# Calculated shear modulus, elastic constant C12 and elastic constant C33 for crystals of space group P6_3/mmc

Calculated values of the shear modulus, elastic constant C12 and elastic constant C33 for 11 crystals of space group P6_3/mmc are collected in the table. The calculations used PBEsol in VASP 6.6.1.

```
crystal  shear modulus (GPa)  C12 (GPa)  C33 (GPa)
GaAgO2                 49.30       90.3      438.0
GaCuS2                 19.83       40.6      294.4
GaBiO3                 45.72      124.1      216.2
SiSn                   37.24       39.4      126.6
Mg3Be                  25.54       32.4       98.8
Li2MgGa                12.53       36.9       60.6
SrAlSn                 32.00       29.9       49.5
Ca                      8.56       15.4       42.6
K3P                     7.03       14.7       35.1
K3As                    6.88       13.2       32.3
K3Sb                    6.83       11.5       29.0
```

A higher elastic constant C33 mostly goes with a higher elastic constant C12 in this table. Against this tendency, GaAgO2 has a higher elastic constant C33 than GaBiO3 (438.0 GPa against 216.2 GPa) and still a lower elastic constant C12 (90.3 GPa against 124.1 GPa). The series K3P 14.7 GPa, K3As 13.2 GPa, K3Sb 11.5 GPa replaces one element by the next in its group, and each step lowers the elastic constant C12.